For 7 crystals of space group P-43m, the volume per atom and formation energy were calculated with PBE, using VASP 6.6.1, and are given below.

| crystal | volume per atom (Å³) | formation energy (eV/atom) |
|---|---|---|
| Y4P2Te3 | 37.04 | -0.815 |
| CdHg3Se4 | 30.58 | -0.305 |
| Li2MgNi | 14.87 | -0.032 |
| Al3BP4 | 18.35 | -0.418 |
| Ga3BP4 | 18.26 | -0.284 |
| In3BP4 | 21.95 | -0.069 |
| Li2DyCo | 17.36 | 0.100 |

No crystal in the table had a formation energy above that of Li2DyCo, which was 0.100 eV/atom, or below that of Y4P2Te3, which was -0.815 eV/atom. Where the formation energy was higher, the volume per atom was usually smaller. CdHg3Se4 and Al3BP4 went against this. With a formation energy of -0.305 eV/atom, CdHg3Se4 exceeded Al3BP4, at -0.418 eV/atom, yet the volume per atom of CdHg3Se4 was 30.58 Å³ and thus larger than the 18.35 Å³ of Al3BP4. The series Al3BP4 -0.418 eV/atom, Ga3BP4 -0.284 eV/atom, In3BP4 -0.069 eV/atom differed in one element only, taken from successive rows of one group. Each step down gave a higher formation energy. The 4 crystals that contain phosphorus had a mean formation energy of -0.396 eV/atom, the others one of -0.079 eV/atom.